# Crystals of space group P2_1/m and their minimum direct gap, volume per atom and formation energy

The table lists 9 crystals of space group P2_1/m. For each, it gives the minimum direct gap, volume per atom and formation energy. All values were calculated with LDA in SIESTA.

| crystal | minimum direct gap (eV) | volume per atom (Å³) | formation energy (eV/atom) |
|---|---|---|---|
| Si2GeN4 | 3.845 | 10.954 | −1.218 |
| PbSO3 | 3.398 | 13.724 | −1.694 |
| PbSeO3 | 2.635 | 15.140 | −1.084 |
| SnPbO2 | 2.005 | 18.247 | −1.418 |
| SnPb2O3 | 1.833 | 18.590 | −1.400 |
| AgBiO2 | 1.734 | 17.171 | −0.944 |
| In2SeS | 1.135 | 23.312 | −0.611 |
| HfS3 | 0.891 | 19.044 | −1.513 |
| SnSeS | 0.724 | 22.987 | −0.489 |

There is an inverse trend here. Where the minimum direct gap is larger, the volume per atom is mostly smaller. Not every pair fits. SnPbO2 has the larger minimum direct gap, 2.005 eV compared with 1.734 eV for AgBiO2. Its volume per atom, 18.247 Å³, is larger than the 17.171 Å³ of AgBiO2.